### Crystals with the cubic perovskite structure and their elastic constant C12 and lattice parameter a

Let's start with the table. It has 9 crystals with the cubic perovskite structure, and the elastic constant C12 and lattice parameter a for each come from calculations with LDA in CP2K 2026.2.

| crystal | C12 (GPa) | a (Å) |
|---|---|---|
| YAlO3 | 128 | 3.63 |
| LaAlO3 | 138 | 3.74 |
| YTiO3 | 128 | 3.80 |
| TlBiO3 | 58 | 4.24 |
| KBiO3 | 15 | 4.20 |
| AlInO3 | 148 | 3.64 |
| RbCdBr3 | 18 | 5.40 |
| AlGaO3 | 134 | 3.59 |
| CsBiO3 | 40 | 4.33 |

There's a tendency here in the other direction. Where the lattice parameter a is larger, the elastic constant C12 is usually lower. If you compare LaAlO3 with YAlO3, it goes against the trend. LaAlO3 has the larger lattice parameter a (3.74 Å against 3.63 Å), and still its elastic constant C12 (138 GPa) is higher than that of YAlO3 (128 GPa).